# Crystals that contain zinc: Young's modulus, elastic constant C33 and elastic constant C44

The table below lists Young's modulus, elastic constant C33 and elastic constant C44 for 10 crystals that contain zinc. All values are calculated, using MACE-MPA-0 in MACE.

| crystal | Young's modulus (GPa) | C33 (GPa) | C44 (GPa) |
|---|---|---|---|
| ZnCuGe2O6 (R3) | 197.1 | 267.3 | 61.2 |
| Mg2ZnCuO4 (P4/mmm) | 203.0 | 262.4 | 93.8 |
| Mg4ZnO5 (I4/mmm) | 247.6 | 251.3 | 120.8 |
| MgHfZnSiO6 (R3) | 180.3 | 218.3 | 47.3 |
| Sc6ZnInC2 (P4/mmm) | 172.3 | 187.8 | 73.0 |
| Mg6ZnS7 (R-3m) | 108.6 | 140.7 | 41.0 |
| Mg4ZnS5 (I4/m) | 114.6 | 128.6 | 50.8 |
| Zn2TeSe (P-6m2) | 24.6 | 116.2 | 4.2 |
| Sc2ZnSiO6 (P-6m2) | 90.8 | 88.2 | 53.4 |
| MgZnCd2Se4 (I-4) | 44.4 | 56.6 | 24.4 |

- There is a rough trend. A higher Young's modulus mostly comes with a higher elastic constant C44.
- MgHfZnSiO6 and Sc2ZnSiO6 go against this. MgHfZnSiO6 has the higher Young's modulus of the two (180.3 GPa against 90.8 GPa), but its elastic constant C44 is lower: 47.3 GPa against 53.4 GPa.
- Of all these crystals, Mg4ZnO5 has the highest elastic constant C44 and Zn2TeSe the lowest. The values are 120.8 GPa and 4.2 GPa.